Below are 13 crystals of space group P4/mmm with their degree of spin polarisation near the Fermi level and density of states near the Fermi level. The values come from calculations with WC, run in Quantum ESPRESSO. Before these calculations, all crystal structures had been relaxed with PBE. The mean atomic mass is fixed by the formula. It is not an output of the calculations.

| crystal | degree of spin polarisation (%) | DOS within 0.2 eV of the Fermi level (states/eV per atom) | mean atomic mass (u) |
|---|---|---|---|
| Ba2TaFeO6 | 59 | 0.2 | 60.7 |
| Ca2NbFeO6 | 38 | 0.3 | 32.5 |
| La2AlRuO6 | 22 | 0.3 | 50.2 |
| La2AlCoO6 | 73 | 0.4 | 46.0 |
| Al2CoNi | 17 | 0.5 | 42.9 |
| Fe5Co4Pt | 53 | 0.7 | 71.0 |
| FePt | 42 | 0.7 | 125.5 |
| Fe2CoPd | 55 | 0.7 | 69.3 |
| SrRuSO2 | 18 | 0.7 | 50.5 |
| RuPbSO2 | 13 | 0.7 | 74.5 |
| Fe5Co4Ni | 66 | 0.9 | 57.4 |
| Co2NiCu3 | 61 | 1.1 | 61.2 |
| NiPt | 57 | 1.5 | 126.9 |

In this table, the density of states near the Fermi level does not clearly track the degree of spin polarisation near the Fermi level. Of these crystals, La2AlCoO6 has the highest degree of spin polarisation near the Fermi level, at 73 %. RuPbSO2 has the lowest degree of spin polarisation near the Fermi level, at 13 %. Averaged over the 3 crystals that contain ruthenium, the degree of spin polarisation near the Fermi level is 18 %. For the others it is 52 %.